# Point defects in crystals that contain ruthenium compared by maximum atomic spin moment, distance to the site's neighbours, density of states near the Fermi level and change in volume per atom

We calculated the maximum atomic spin moment, distance to the site's neighbours, density of states near the Fermi level and change in volume per atom of 9 point defects in crystals that contain ruthenium with PBEsol. The calculations used the unnamed code. The table gives the results.

| crystal | crystal structure | defect | max. spin moment of an atom (μB) | mean distance to neighbours (Å) | DOS within 0.4 eV of the Fermi level (states/eV per atom) | change in volume (%) |
|---|---|---|---|---|---|---|
| AlRu | CsCl type | 12.5% Gd | 6.994 | 2.834 | 0.520 | 7.251 |
| FeRuBi2O6 | R3 | Co-doped, cell of 40 atoms | 3.311 | 1.979 | 0.616 | -1.847 |
| NiRuSi | Pm | Mn-doped, cell of 24 atoms | 2.582 | 2.612 | 0.706 | 0.645 |
| CoNiRu2 | Pmmm | 12.5% Fe | 2.458 | 2.541 | 1.316 | -1.200 |
| Co5Ir5Ru2 | P3m1 | 25% Pt | 1.849 | 2.646 | 1.152 | 0.823 |
| BaRu2O6 | P-31m | Fe-doped, cell of 27 atoms | 1.712 | 1.847 | 0.445 | -1.448 |
| Co6Ru | C2/m | 8.33% Al | 1.503 | 2.527 | 1.383 | 1.709 |
| Al4Co3Ni2Ru3 | P2/m | 11.1% Pd | 0.816 | 2.517 | 0.962 | 1.176 |
| CeRu2Si2 | I4/mmm | 10% Ni | 0.000 | 2.423 | 1.419 | -0.960 |

The change in volume per atom ranges from -1.847 % for Co-doped FeRuBi2O6 to 7.251 % for AlRu with 12.5% Gd. In most cases, a larger change in volume per atom goes with a larger distance to the site's neighbours. Co6Ru with 8.33% Al and Mn-doped NiRuSi go against this trend. The change in volume per atom of Co6Ru with 8.33% Al is larger (1.709 % against 0.645 %). Yet its distance to the site's neighbours is smaller: 2.527 Å against 2.612 Å.